## Calculated values of band gaps for crystals that contain phosphorus

This table collects calculated values of band gaps for 9 crystals that contain phosphorus. The calculations used PBE0 as implemented in PySCF. The crystal structures had been relaxed beforehand with a different method, PBEsol. The column of mean atomic masses is taken from the formulas rather than computed.

\begin{tabular}{lrr}
\hline
crystal & mean atomic mass (u) & band gap (eV) \\
\hline
In4BiP3 (P-43m) & 95.15 & 0.777 \\
K2AuP (Cmcm) & 76.53 & 1.928 \\
AlIn2AsP2 (P3m1) & 65.58 & 2.067 \\
CdGeP2 (I-42d) & 61.75 & 2.282 \\
PdP2 (C2/c) & 56.12 & 1.532 \\
Al4SbAs2P (I-4) & 51.31 & 2.361 \\
Al3InAs2P2 (Pm) & 50.94 & 2.919 \\
AlBP2 (P-4m2) & 24.93 & 2.108 \\
BP (wurtzite) & 20.89 & 2.517 \\
\hline
\end{tabular}

As a rule, a higher mean atomic mass goes with a smaller band gap, though the rule need not hold for every pair. One exception is AlIn2AsP2. Its mean atomic mass of 65.58 u exceeds the 56.12 u of PdP2, but its band gap (2.067 eV) is larger than that of PdP2 (1.532 eV). The comparison of Al4SbAs2P and AlBP2 likewise runs against the tendency. Al4SbAs2P has a mean atomic mass of 51.31 u, which is higher than the 24.93 u of AlBP2. Its band gap of 2.361 eV is nevertheless larger than the 2.108 eV of AlBP2. The band gap ranges from 0.777 eV for In4BiP3 to 2.919 eV for Al3InAs2P2. A mean band gap of 2.449 eV holds for the 3 crystals that contain arsenic. The rest have a mean of 1.857 eV.